Listed here are 8 films with (11-20) faces together with their work function and maximum atomic spin moment, each obtained from a PBEsol calculation in GPAW. Before these calculations, each structure was relaxed with PBE.

```
crystal         crystal structure                    film  work function (eV)  max. spin moment of an atom (μB)
Ta5V2N7(11-20)                  –  10 Å, V at the surface               4.149                              1.16
FeCo(11-20)               WC type                   8.7 Å               4.208                              2.90
AlCo(11-20)                  R-3m                   4.1 Å               4.161                              1.24
CoPt(11-20)                  R-3m                   6.8 Å               4.903                              2.02
CoRh(11-20)               WC type                   6.6 Å               4.543                              2.04
MgFeB4(11-20)              P6/mmm                   9.0 Å               4.316                              1.86
MnTe(11-20)             NiAs type                   8.4 Å               4.659                              3.88
CoCu(11-20)               WC type                   7.5 Å               3.949                              1.83
```

At 3.88 μB, the maximum atomic spin moment of MnTe(11-20) is the largest listed, whereas that of Ta5V2N7(11-20), at 1.16 μB, is the smallest. As a rule, though with exceptions, a crystal whose maximum atomic spin moment is larger also has a larger work function. Not every pair follows it, however. For FeCo(11-20) the maximum atomic spin moment is 2.90 μB and for CoPt(11-20) it is 2.02 μB, so FeCo(11-20) has the larger maximum atomic spin moment, but its work function of 4.208 eV is smaller than the 4.903 eV found for CoPt(11-20).